Crystals that contain beryllium: effective electron mass, band gap and effective hole mass

Below, 6 crystals that contain beryllium are listed together with their effective electron mass, band gap and effective hole mass. All values were obtained from calculations with LDA in GPAW 26.7.0. The crystal structures had previously been relaxed with PBEsol.

```
crystal            electron mass (mₑ)  band gap (eV)  hole mass (mₑ)
Zn2BeHgTe4 (C2)                   0.1          0.872            0.18
ZnBeCdTe3 (P3m1)                  0.1          1.051            0.24
Zn3BeS4 (P3m1)                    0.2          2.474            0.48
ZnBeGaCuS4 (I-4)                  0.2          1.858            0.51
Zn2Be2SeS3 (P3m1)                 0.2          2.775            0.48
BeH2 (P3_121)                     0.9          6.420            5.24
```

Values of band gap extend from 0.872 eV, calculated for Zn2BeHgTe4, up to 6.420 eV, calculated for BeH2. In most cases, the effective electron mass is larger where the band gap is larger.